Below you will find 13 crystals of two elements, together with their density and volume per atom. These numbers were calculated using Quantum ESPRESSO and PBE. The mean atomic mass in the table is not a result of the calculations. It follows directly from the chemical formula. As a rule, PBE gives volumes a little above the measured ones, and therefore densities a little below them.

| crystal | density (g/cm³) | mean atomic mass (u) | volume per atom (Å³) |
|---|---|---|---|
| CuSe (Cmcm) | 5.9 | 71.26 | 20.089 |
| HfH2 (fluorite) | 11.4 | 60.17 | 8.797 |
| LuN (P6_3/mmc) | 10.1 | 94.49 | 15.524 |
| BaO (P4/nmm) | 5.8 | 76.66 | 22.112 |
| CoAg (P4/mmm) | 9.5 | 83.40 | 14.529 |
| CuP2 (P2_1/c) | 4.3 | 41.83 | 16.272 |
| SiO2 (P2_13) | 2.1 | 20.03 | 15.707 |
| Co7Si4 (P-6m2) | 7.0 | 47.72 | 11.326 |
| NbCr2 (P6_3/mmc) | 7.8 | 65.63 | 13.977 |
| CoP3 (Im-3) | 4.4 | 37.96 | 14.383 |
| V3Ga (Pm-3n) | 6.7 | 55.64 | 13.703 |
| BaS2 (C2/c) | 3.7 | 67.15 | 30.118 |
| V3Ir (Pm-3n) | 10.5 | 86.26 | 13.667 |

The largest volume per atom in this table is that of BaS2, 30.118 Å³, while the smallest is that of HfH2, 8.797 Å³. The density and the volume per atom tend to move in opposite directions in this table, although not without exception. Compared with V3Ga, LuN has the higher density (10.1 g/cm³ against 6.7 g/cm³), yet its volume per atom of 15.524 Å³ is larger than the 13.703 Å³ of V3Ga. The mean atomic mass explains this result. For LuN it is 94.49 u, and for V3Ga it is 55.64 u. As density is mean atomic mass over volume per atom, the heavier atoms of LuN make it the denser crystal, despite its larger volume per atom.